Here we compare 12 crystals that contain hafnium by their density of states near the Fermi level, Young's modulus and Poisson's ratio. Every value comes from a PBEsol calculation in VASP 6.6.1.

| crystal | structure | DOS within 0.2 eV of the Fermi level (states/eV per atom) | Young's modulus (GPa) | Poisson's ratio |
|---|---|---|---|---|
| Hf2NbC2N | I4mm | 0.286 | 484.34 | 0.217 |
| HfNi | Cmcm | 0.644 | 96.33 | 0.403 |
| Hf4CN2 | I4/mmm | 0.459 | 325.23 | 0.267 |
| HfNiSn | half-Heusler | 0.796 | 210.61 | 0.248 |
| HfAg | P4/nmm | 0.521 | 153.63 | 0.308 |
| HfNiGe | P6_3mc | 0.246 | 235.84 | 0.258 |
| HfTiC2 | P4/nmm | 0.150 | 448.81 | 0.206 |
| HfTiSi | P-62m | 0.525 | 235.28 | 0.246 |
| HfTa2C3 | P-3m1 | 0.274 | 542.75 | 0.210 |
| HfNbC | R3m | 0.642 | 142.56 | 0.371 |
| Zr2Hf3N5 | I4/mmm | 0.313 | 413.76 | 0.256 |
| Hf3MoC4 | Pm-3m | 0.345 | 477.20 | 0.214 |

No crystal here has a Poisson's ratio above that of HfNi, 0.403, and none falls below that of HfTiC2, 0.206. Where the Young's modulus is higher, the Poisson's ratio tends to be lower. Compare Hf4CN2 with HfNiSn. The Young's modulus is higher for Hf4CN2, 325.23 GPa against 210.61 GPa, and still the Poisson's ratio of Hf4CN2 is higher: 0.267 against 0.248. Compare Hf2NbC2N with HfTiC2 and the rule fails again. The Young's modulus is higher for Hf2NbC2N, 484.34 GPa rather than 448.81 GPa. The Poisson's ratio, however, is higher for Hf2NbC2N: 0.217, where HfTiC2 has 0.206.